**Computed volumes per atom for crystals of two elements**

Using SevenNet-l3i5 as implemented in SevenNet, we computed the volumes per atom of 13 crystals of two elements. The table below summarizes these values. The mean atomic mass in the table is not a calculated result, but follows directly from the chemical formula.

```
crystal,structure,volume per atom (Å³),mean atomic mass (u)
MnCo3,P4/mmm,10.181,57.9
LaMg,CsCl type,31.168,81.6
PtRh,R-3m,14.996,149.0
W7Mo,C2/m,16.178,172.9
AlF3,ReO3 type,11.995,21.0
K3Bi,Fm-3m,41.565,81.6
MgH2,Pbcn,10.024,8.8
CoAs,NiAs type,13.812,66.9
WSi2,P6_222,13.661,80.0
LaSb,rock salt,35.066,130.3
TaSb2,C2/m,23.054,141.5
SiO2,C222_1,15.761,20.0
Al2Os,I4/mmm,14.086,81.4
```

The values of the volume per atom span from 10.024 Å³, found for MgH2, to 41.565 Å³, found for K3Bi. As a rule, though not without exceptions, a larger volume per atom goes along with a higher mean atomic mass in this set. An exception is K3Bi: its volume per atom is larger than that of W7Mo (41.565 Å³ against 16.178 Å³), yet its mean atomic mass is lower (81.6 u against 172.9 u). The comparison of SiO2 with WSi2 departs from the tendency as well, since SiO2 has the larger volume per atom, 15.761 Å³ compared with 13.661 Å³, while its mean atomic mass is lower, at 20.0 u against 80.0 u.